For 12 crystals that contain manganese, the maximum atomic spin moment, formation energy and mean nearest-neighbour distance were calculated with PBEsol, using VASP. The results are given in the table below. The mean atomic mass in the table is not a result of the calculations. It follows directly from the formula.

| crystal | max. spin moment of an atom (μB) | formation energy (eV/atom) | mean nearest-neighbour distance (Å) | mean atomic mass (u) |
|---|---|---|---|---|
| ScMnNi2P2 (Pmn2_1) | 2.934 | -0.9067 | 2.3337 | 46.5 |
| MnNi9PtRu (P4mm) | 3.164 | 0.0005 | 2.4810 | 73.3 |
| LaMn4Al8 (I4/mmm) | 2.169 | -0.3026 | 2.6337 | 44.2 |
| Mn3WO6 (R3) | 4.212 | -1.7285 | 1.9745 | 44.5 |
| VMnC2 (Amm2) | 0.438 | 0.1442 | 1.8065 | 32.5 |
| Mn3W (Fm-3m) | 2.464 | 0.0592 | 2.5019 | 87.2 |
| MnFeCo2Ni4 (C2/m) | 2.763 | -0.0314 | 2.4616 | 57.9 |
| MnZnCd2Te4 (Cm) | 4.202 | -0.2555 | 2.6902 | 106.9 |
| Nb2MnO6 (P4_2/mnm) | 4.224 | -2.4903 | 1.9947 | 37.4 |
| MnAlSn (P4/nmm) | 2.065 | -0.0992 | 2.6227 | 66.9 |
| MnSiN2 (P3m1) | 1.908 | -0.6711 | 1.7738 | 27.8 |
| MnHg (P4/mmm) | 3.697 | 0.3349 | 2.8168 | 127.8 |

Of the crystals in the table, MnHg has the largest mean nearest-neighbour distance, at 2.8168 Å, and MnSiN2 has the smallest, at 1.7738 Å. In most cases, a higher mean atomic mass goes together with a larger mean nearest-neighbour distance. Comparing MnNi9PtRu with LaMn4Al8 shows an exception. The mean atomic mass of MnNi9PtRu is higher (73.3 u against 44.2 u), while its mean nearest-neighbour distance is smaller (2.4810 Å against 2.6337 Å).